Table of formation energy, volume per atom and net spin moment per atom for crystals of space group F-43m

The table lists the formation energy, volume per atom and net spin moment per atom of 9 crystals of space group F-43m, as calculated with PBE+U in VASP. The mean atomic mass column is obtained from the formula alone, not from the calculations.

```
crystal    formation energy (eV/atom)  volume per atom (Å³)  mean atomic mass (u)  net moment per atom (μB)
MgFeNi4O8                       -1.45                  10.4                 31.64                       0.0
Mn4Sn4O13                       -1.72                  11.7                 42.98                       0.5
MgCr4CoO8                       -2.38                  10.9                 29.94                       0.6
ZnCr4CoO8                       -2.20                  10.9                 32.88                       0.6
MnZnNi4O8                       -1.31                  10.4                 34.51                       0.6
Eu4TlIr                         -0.31                  32.9                167.41                       4.8
Eu4CoSn                         -0.10                  31.8                130.91                       4.9
Gd4InCo                         -0.25                  26.8                133.79                       4.9
Gd4MgRu                         -0.19                  28.1                125.73                       5.0
```

A tendency can be seen for the mean atomic mass to be higher in crystals whose formation energy is higher. An exception is found for Eu4CoSn and Eu4TlIr: the formation energy of Eu4CoSn is higher (-0.10 eV/atom against -0.31 eV/atom), yet its mean atomic mass is lower (130.91 u against 167.41 u). Among the listed crystals, the formation energy is highest for Eu4CoSn, at -0.10 eV/atom, and lowest for MgCr4CoO8, at -2.38 eV/atom.